### Table of crystals that contain antimony with computed elastic constant C11 and elastic constant C13

Here we have 7 crystals that contain antimony. Their elastic constant C11 and elastic constant C13 were computed with r2SCAN+SOC, using the unnamed code.

```
crystal,structure,C11 (GPa),C13 (GPa)
GaInSbAs,R3m,102.55,27
Ga7Sb3As4,R3,124.39,29
Ga7Sb3P4,R3,138.60,32
In4SbAsP2,R3m,99.23,32
Ga4SbAsP2,R3m,137.24,33
Al4SbAsP2,R3m,140.50,38
AlIn2Sb3,P-3m1,79.39,50
```

For the elastic constant C11, the extremes are Al4SbAsP2 (140.50 GPa) and AlIn2Sb3 (79.39 GPa). For these crystals, the elastic constant C11 does not follow the elastic constant C13 in any consistent way. If we split the table, the 3 crystals that contain indium average 93.72 GPa in elastic constant C11, the remaining ones 135.18 GPa. Here the elastic constant C11 decreases step by step as one element moves down its group: Al4SbAsP2 140.50 GPa, Ga4SbAsP2 137.24 GPa, In4SbAsP2 99.23 GPa. Keep in mind that some of these crystals exist only on paper, and calculations like these cannot show whether all of them can be made.